Point defects in crystals that contain tantalum: calculated change in volume per atom, gap between filled and empty levels and distance to the site's neighbours

Listed below are change in volume per atom, gap between filled and empty levels and distance to the site's neighbours for 10 point defects in crystals that contain tantalum. None of the values is measured, since all come from r2SCAN calculations in VASP.

| crystal | crystal structure | defect | change in volume (%) | gap between filled and empty levels (eV) | mean distance to neighbours (Å) |
|---|---|---|---|---|---|
| TaNb5Sb6 | Cm | 8.33% Si | -1.71 | 0.00 | 2.647 |
| TaAlO4 | I4_1md | Zr-doped, cell of 36 atoms | 1.16 | 0.00 | 2.076 |
| Ta3Nb2VAs3P3 | C2 | 11.1% Ge | 0.10 | 0.00 | 2.602 |
| Ta2NbVO10 | Pm | 10% N | 1.10 | 0.00 | 2.011 |
| TaNb3P4 | Cm | 16.7% Ti | -0.40 | 0.00 | 2.520 |
| TaVO5 | Pmm2 | 5% N | 0.19 | 0.25 | 1.690 |
| TaCuS3 | Pnma | Nb-doped, cell of 40 atoms | -0.06 | 0.57 | 2.571 |
| K3TaO8 | I-42m | Rb-doped, cell of 24 atoms | 1.80 | 3.80 | 2.769 |
| LiTaS2 | P6_3/mmc | Na-doped, cell of 32 atoms | 1.90 | 0.86 | 2.637 |
| Sc2TaNbO8 | P2 | Y-doped, cell of 24 atoms | 2.24 | 4.19 | 2.246 |

Where the change in volume per atom is larger, the gap between filled and empty levels is usually larger as well. The trend does not hold for Zr-doped TaAlO4 relative to Nb-doped TaCuS3. The change in volume per atom is larger for Zr-doped TaAlO4 (1.16 %) than for Nb-doped TaCuS3 (-0.06 %). The gap between filled and empty levels of Zr-doped TaAlO4 (0.00 eV) is nonetheless smaller than that of Nb-doped TaCuS3 (0.57 eV).